We calculated the defect formation energy, outward shift of the neighbours and gap between filled and empty levels of 13 point defects in crystals that contain oxygen with PBE+D3(BJ) as implemented in CP2K, and the table that follows reports the values obtained.

```
crystal    crystal structure                                                                              defect  defect formation energy (eV)  mean outward shift of neighbours (Å)  gap between filled and empty levels (eV)
CuAuO                   Cmme                                                        Au vacancy, cell of 23 atoms                          -0.3                                 -0.36                                       0.0
RbKSn2O3                R-3m                 O vacancy, +1% biaxial strain in the (0001) plane, cell of 27 atoms                           3.7                                 -0.32                                       0.4
SiGe3O8                   C2                                           O vacancy (site 4 of 4), cell of 23 atoms                           3.8                                 -0.28                                       3.8
Si2GeSnO8               Cmmm                                 O vacancy (next to 1 Ge and 2 Si), cell of 23 atoms                           4.1                                 -0.16                                       2.7
GeSnO4                  Cmmm                                 O vacancy (next to 1 Ge and 2 Sn), cell of 23 atoms                           3.5                                 -0.10                                       1.3
In2CdO4               spinel                                                         O vacancy, cell of 27 atoms                           3.6                                 -0.09                                       0.2
SiGeO4                I4_1md                                                 Si-on-Ge antisite, cell of 48 atoms                          -3.1                                 -0.08                                       2.7
SiO2                    Pbcn                                                         O vacancy, cell of 23 atoms                           2.5                                 -0.05                                       3.1
Li2CdSiO4               C2/m  O vacancy (5-fold site), −2.4% biaxial strain in the (001) plane, cell of 23 atoms                           5.3                                  0.07                                       1.3
Mg2ZnCdO4             P4/mmm                                                 Cd-on-Mg antisite, cell of 32 atoms                           3.1                                  0.12                                       0.1
MgZn2O3                P-3m1                Zn vacancy, +3% biaxial strain in the (0001) plane, cell of 23 atoms                           4.8                                  0.13                                       0.0
LiHO                       –                                                  H vacancy, sheet, cell of 23 atoms                           2.9                                  0.16                                       1.2
Bi2SO2                 P-3m1                                                        Bi vacancy, cell of 29 atoms                           5.1                                  0.29                                       0.0
```

No evident connection between the defect formation energy and the outward shift of the neighbours can be read from the table. Within the table, the O vacancy in Li2CdSiO4 has the highest defect formation energy, at 5.3 eV, while the Si-on-Ge antisite in SiGeO4 has the lowest, at -3.1 eV.

All defects considered are neutral, with energies given for atoms exchanged with the pure elements.